For 11 point defects in crystals that contain antimony, the maximum gap near the Fermi level and defect formation energy were calculated with PBEsol using Quantum ESPRESSO. The results are collected in the following table.

| crystal | crystal structure | defect | max. gap near the Fermi level (eV) | defect formation energy (eV) |
|---|---|---|---|---|
| Ba2SbI | P3m1 | I vacancy, cell of 35 atoms | 1.01 | 3.686 |
| BiSbTe3 | – | Sb vacancy, sheet, cell of 19 atoms | 0.94 | 1.772 |
| Al4Sb3As | Cm | Sb-on-As antisite, cell of 32 atoms | 0.92 | 0.473 |
| Al2SbAs | R3m | H interstitial, cell of 29 atoms | 0.56 | 0.936 |
| Bi3SbTe6 | – | Te vacancy (site 1 of 6), sheet, cell of 19 atoms | 0.54 | 1.312 |
| InAlSb2 | P3m1 | Al-on-In antisite, cell of 36 atoms | 0.44 | -0.150 |
| Sb2TeSeS | – | Te vacancy (6-fold site), sheet, cell of 19 atoms | 0.43 | 1.454 |
| Bi2Sb2Te3Se3 | – | Se vacancy (site 2 of 3), sheet, cell of 19 atoms | 0.41 | 1.413 |
| ScNiSb | half-Heusler | Sc vacancy, cell of 23 atoms | 0.35 | 3.976 |
| BiSbTe2Se | – | Se-on-Sb antisite, sheet, cell of 20 atoms | 0.22 | 1.286 |
| B5SbAs4 | R3m | B vacancy (site 3 of 5), cell of 29 atoms | 0.20 | 2.245 |

The maximum gap near the Fermi level ranges from 0.20 eV for the B vacancy in B5SbAs4 to 1.01 eV for the I vacancy in Ba2SbI. The maximum gap near the Fermi level and the defect formation energy do not appear to be related in any systematic way for these crystals. Defect energies here refer to neutral defects, with the pure elements as the source and sink of exchanged atoms.